### Maximum zone-centre phonon frequency without LO shift, density and minimum optical phonon frequency of crystals of space group R-3m

Calculated values of maximum zone-centre phonon frequency without LO shift, density and minimum optical phonon frequency are given below for 11 crystals of space group R-3m. All were obtained with PBE using SIESTA.

| crystal | max. phonon at Γ, no LO shift (cm⁻¹) | density (g/cm³) | min. optical phonon at Γ (cm⁻¹) |
|---|---|---|---|
| BaHgSe2 | 249 | 4.5 | 44.89 |
| ScVC2 | 691 | 4.7 | 191.82 |
| PdPt4 | 191 | 19.0 | 37.29 |
| NaLuS2 | 280 | 4.9 | 129.91 |
| Ca3CdPt3Pb | 270 | 9.0 | -86.92 |
| NaCu3O2 | 612 | 4.5 | 54.43 |
| Zn2BiBr | 128 | 7.0 | 29.20 |
| NiCu | 279 | 9.0 | 125.41 |
| YGaN2 | 565 | 6.3 | 85.12 |
| NiCuRu2 | 245 | 10.5 | 80.37 |
| ZrTaC2 | 684 | 10.2 | 145.33 |

Crystals with a higher maximum zone-centre phonon frequency without LO shift tend to have a higher minimum optical phonon frequency as well. An exception is formed by NaCu3O2 and NiCu: the maximum zone-centre phonon frequency without LO shift of NaCu3O2 (612 cm⁻¹) is higher than that of NiCu (279 cm⁻¹), yet its minimum optical phonon frequency (54.43 cm⁻¹) is lower than that of NiCu (125.41 cm⁻¹). Negative numbers in the phonon frequency table are to be understood as imaginary frequencies, which mark the structure as unstable in this form.